Calculated elastic constant C12, density and elastic constant C33, crystals of space group P4/mmm that contain oxygen

Calculations with SevenNet-0 in SevenNet 0.13.0 gave the elastic constant C12, density and elastic constant C33 of 14 crystals of space group P4/mmm that contain oxygen, which are listed in the table. The mean atomic mass in the table was not a result of the calculations but followed from the formula.

```
crystal    C12 (GPa)  mean atomic mass (u)  density (g/cm³)  C33 (GPa)
BaHfAl2O6      188.2                  46.6            7.184        340
ZrAl2PbO6      170.6                  44.8            7.070        303
La2AlBiO6      169.3                  61.0            7.032        256
ZrSnPb2O6      127.7                  72.0            8.262        283
Sr2TiCrO6      125.6                  37.1            5.150        219
BaSrRu2O6      118.3                  52.3            6.670        200
BaSnSO2        104.2                  64.0            5.779        199
KHf2BiO6        87.8                  70.1            8.296        324
Ca2VNiO6        87.0                  28.6            4.273        180
Ba2ScTaO6       86.5                  59.7            6.861        217
SrSnSO2         86.3                  54.1            5.175        189
BaLaNi2O6       85.9                  49.0            6.674        208
CaSnSO2         74.7                  44.6            4.436        165
LuY2ClO4        63.7                  56.5            5.627        101
```

The elastic constant C12 was highest for BaHfAl2O6 and lowest for LuY2ClO4, with values of 188.2 GPa and 63.7 GPa. Where the elastic constant C12 was higher, the elastic constant C33 was mostly higher too. Not every pair followed it. La2AlBiO6 had a higher elastic constant C12 than KHf2BiO6 (169.3 GPa against 87.8 GPa), but an elastic constant C33 of 256 GPa, which was lower than the 324 GPa of KHf2BiO6.